In this exercise we work with 10 films with (001) faces, whose minimum direct gap, ionisation energy and electron affinity were computed at the LDA level in SIESTA. All geometries come from an earlier relaxation with r2SCAN.

```
crystal       crystal structure             film  minimum direct gap (eV)  ionisation energy (eV)  electron affinity (eV)
In2O3(001)                 C2/m            6.6 Å                      0.9                    6.89                   6.155
Ge2SnO6(001)               C2/c            5.3 Å                      1.3                    7.29                   6.022
Al4GeO8(001)               C2/m            7.6 Å                      1.8                    6.92                   5.158
MgTe(001)             rock salt           14.9 Å                      0.8                    5.12                   4.791
KTcO4(001)               I4_1/a            9.4 Å                      3.4                    7.71                   4.299
TiO2(001)                rutile            7.4 Å                      1.5                    5.70                   4.247
Na3SbS4(001)              I-43m            7.1 Å                      2.1                    6.32                   4.200
YNbO4(001)                 P2/c            5.3 Å                      4.0                    7.39                   3.413
Si3Sn(001)                 Cmcm  4.0 Å, H-capped                      2.0                    5.14                   3.132
MgHf2O5(001)               Cmcm           10.4 Å                      4.0                    5.61                   1.818
```

If the rows are compared pairwise, the one with the larger minimum direct gap usually has the smaller electron affinity. Compare Ge2SnO6(001) with MgTe(001). With 1.3 eV against 0.8 eV, Ge2SnO6(001) has the larger minimum direct gap, and still its electron affinity is larger: 6.022 eV against 4.791 eV. Another exception appears with KTcO4(001) and Si3Sn(001): KTcO4(001) has the larger minimum direct gap (3.4 eV against 2.0 eV), yet its electron affinity is larger than that of Si3Sn(001) (4.299 eV against 3.132 eV).